Calculated values of extinction coefficient at 589 nm, refractive index at 193 nm and reflectance at 589 nm are given below for 14 crystals that contain gold. All were obtained with PBEsol using VASP.

```
crystal        structure  extinction coefficient at 589 nm  refractive index at 193 nm  reflectance at 589 nm (%)
CaAgAuSiS4            C2                             0.094                        2.06                      27.73
Ca2AgAu3Si2S8         P2                             0.095                        2.12                      27.20
CaAu2SiS4           I222                             0.128                        2.16                      27.49
Ca2Ag3AuSi2S8         P2                             0.176                        2.07                      28.01
GaInAu2S4          I-42m                             0.737                        2.05                      26.32
AlAuO2               R3m                             0.834                        1.86                      19.21
AlGaAu2Se4           I-4                             1.385                        2.14                      33.68
VAuO3                R-3                             2.122                        1.92                      43.97
Cu4AuSn               C2                             3.879                        1.34                      69.92
Au3Sn               Imm2                             4.594                        1.37                      72.86
Ag3Au3Sn2           Pmm2                             4.619                        1.22                      73.16
Ag3Au3Sn2         Pmn2_1                             4.688                        1.19                      74.93
In8AgAu             C222                             5.661                        0.44                      85.79
Ga8AgAu             C222                             6.064                        0.54                      81.86
```

The extinction coefficient at 589 nm is mostly lower where the refractive index at 193 nm is higher. An exception is formed by AlGaAu2Se4 and CaAgAuSiS4: the refractive index at 193 nm of AlGaAu2Se4 (2.14) is higher than that of CaAgAuSiS4 (2.06), yet its extinction coefficient at 589 nm (1.385) is higher than that of CaAgAuSiS4 (0.094). Of all entries, the extinction coefficient at 589 nm is highest for Ga8AgAu (6.064) and lowest for CaAgAuSiS4 (0.094).